We calculated the distance to the site's neighbours and change in volume per atom of 14 point defects in crystals that contain selenium with PET-MAD-S 1.6+D3(BJ) in UPET. The table reports the results.

\begin{tabular}{lrrrr}
\hline
crystal & crystal structure & defect & mean distance to neighbours (Å) & change in volume (\%) \\
\hline
Hg4Te3Se & P-43m & 16.7\% Sb & 2.715 & -0.4 \\
CdSe & wurtzite & Zn-doped, cell of 36 atoms & 2.470 & -1.3 \\
ZrTiSe2S2 & P3m1 & Br-doped, −3\% biaxial strain in the (0001) plane, cell of 24 atoms & 2.732 & 0.7 \\
BiSbSe3 & Pnma & 25\% Sn & 3.063 & -1.3 \\
GeSeS & P3m1 & I-doped, cell of 27 atoms & 2.912 & 4.8 \\
W2Se3S & P3m1 & N-doped, cell of 24 atoms & 2.028 & -1.0 \\
Sn3Se4S2 & P3m1 & Nb-doped, cell of 36 atoms & 2.555 & -0.4 \\
ZrSe3 & P2\_1/m & Al-doped, cell of 32 atoms & 2.379 & -1.9 \\
Sb2TeSe2 & R-3m & 25\% Mg & 2.939 & -4.5 \\
MoSeS & R3m & Br-doped, −3\% biaxial strain in the (0001) plane, cell of 36 atoms & 2.569 & 0.9 \\
HfSeS & P2\_1/m & Te-doped, cell of 24 atoms & 2.861 & 2.2 \\
Zn6SeS5 & P3m1 & Cl-doped, cell of 48 atoms & 2.539 & 0.9 \\
Mo4SeS7 & Cm & 12.5\% Cr & 2.335 & -0.4 \\
Zr2HfSe4S2 & P3m1 & P-doped, cell of 36 atoms & 2.543 & -1.0 \\
\hline
\end{tabular}

Among these crystals, BiSbSe3 with 25% Sn reaches the largest distance to the site's neighbours. The crystal with the smallest distance to the site's neighbours is N-doped W2Se3S. The change in volume per atom does not follow the distance to the site's neighbours in any evident way. With a distance to the site's neighbours of 2.912 Å, I-doped GeSeS is close to Sb2TeSe2 with 25% Mg at 2.939 Å. Its change in volume per atom of 4.8 %, however, lies well apart from the -4.5 % of Sb2TeSe2 with 25% Mg.